**Sheets that contain antimony: electron affinity, ionisation energy and band gap**

We calculated the electron affinity, ionisation energy and band gap of 10 sheets that contain antimony with LDA. The calculations used SIESTA. The table gives the results. The crystal structures were relaxed with PBE+D3(BJ) beforehand.

| crystal | form | electron affinity (eV) | ionisation energy (eV) | band gap (eV) |
|---|---|---|---|---|
| Sb2Se3 | 3 layers | 4.480 | 5.2 | 0.73 |
| Bi3SbTe3Se3 | 2 layers | 4.949 | 5.3 | 0.40 |
| Bi5SbTe9 | single layer | 4.492 | 5.4 | 0.95 |
| BiSbTe2Se | 3 layers | 4.747 | 5.1 | 0.32 |
| BiSbSe3 | single layer | 5.180 | 5.9 | 0.69 |
| ScSbTe3 | 3 layers | 5.187 | 5.4 | 0.25 |
| Bi3SbTe6 | single layer | 4.581 | 5.5 | 0.90 |
| BiSb3Te3Se3 | 2 layers | 5.044 | 5.1 | 0.40 |
| BiSbTe3 | 2 layers | 4.612 | 5.1 | 0.46 |
| InSb2Se4Br | 2 layers | 4.627 | 5.8 | 1.12 |

The band gap is largest for InSb2Se4Br, at 1.12 eV, and smallest for ScSbTe3, at 0.25 eV. A trend links the two properties. When the band gap is larger, the electron affinity is usually smaller. BiSbSe3 and BiSbTe2Se go against this trend. The band gap of BiSbSe3 is larger (0.69 eV against 0.32 eV). Yet its electron affinity is larger: 5.180 eV against 4.747 eV. The 7 crystals that contain tellurium have a mean band gap of 0.53 eV. The others have a mean of 0.85 eV.